## Crystals that contain oxygen, calculated volume per atom and minimum direct gap

Calculations with r2SCAN in VASP 6.6.1 gave volume per atom and minimum direct gap for 18 crystals that contain oxygen, as tabulated below. These calculations do not show whether all of these crystals can be made. Some exist only on paper.

| crystal | structure | volume per atom (Å³) | minimum direct gap (eV) |
|---|---|---|---|
| Ba3Nb2SnO9 | P6_3/mmc | 16.31 | 2.24 |
| ZnGe2O5 | P-1 | 10.44 | 2.91 |
| HfSiSn2O8 | C2/m | 11.00 | 3.18 |
| Ga2O3 | R-3c | 9.72 | 3.72 |
| CaAl2O4 | P2_1/m | 10.34 | 5.86 |
| LuHf2TaO8 | I-4 | 11.33 | 4.44 |
| Zr2SiGeO8 | I-4m2 | 11.39 | 5.45 |
| CaSnO3 | P4mm | 13.18 | 3.20 |
| Mg5ZnO6 | P2/m | 9.32 | 4.62 |
| BiSbSeO2 | Cmmm | 17.86 | 1.34 |
| WSnO5 | Pmm2 | 14.02 | 0.90 |
| HgPb2TeO6 | Fm-3m | 14.48 | 0.75 |
| Zn2CdO3 | P3m1 | 13.26 | 0.45 |
| Hf2N2O | C2/m | 11.73 | 2.69 |
| MgZn5O6 | P3m1 | 11.86 | 1.48 |
| Si2GePbO8 | C2 | 14.94 | 2.49 |
| LuYAl2O6 | P4/mmm | 9.81 | 4.18 |
| LaYAl2O6 | P-3m1 | 12.60 | 4.40 |

Values of minimum direct gap range from 0.45 eV for Zn2CdO3 to 5.86 eV for CaAl2O4. Volume per atom and minimum direct gap tend to move in opposite directions: where volume per atom is larger, minimum direct gap is usually smaller.

Zr2SiGeO8 and Ga2O3 run against this tendency. Zr2SiGeO8 has the larger volume per atom, 11.39 Å³ against 9.72 Å³, yet its minimum direct gap is larger: 5.45 eV against 3.72 eV. ZnGe2O5 and CaAl2O4 have nearly the same volume per atom, 10.44 Å³ and 10.34 Å³, but clearly different minimum direct gap: 2.91 eV against 5.86 eV. The 3 entries that contain aluminium have an average minimum direct gap of 4.81 eV, compared with 2.66 eV for all other entries.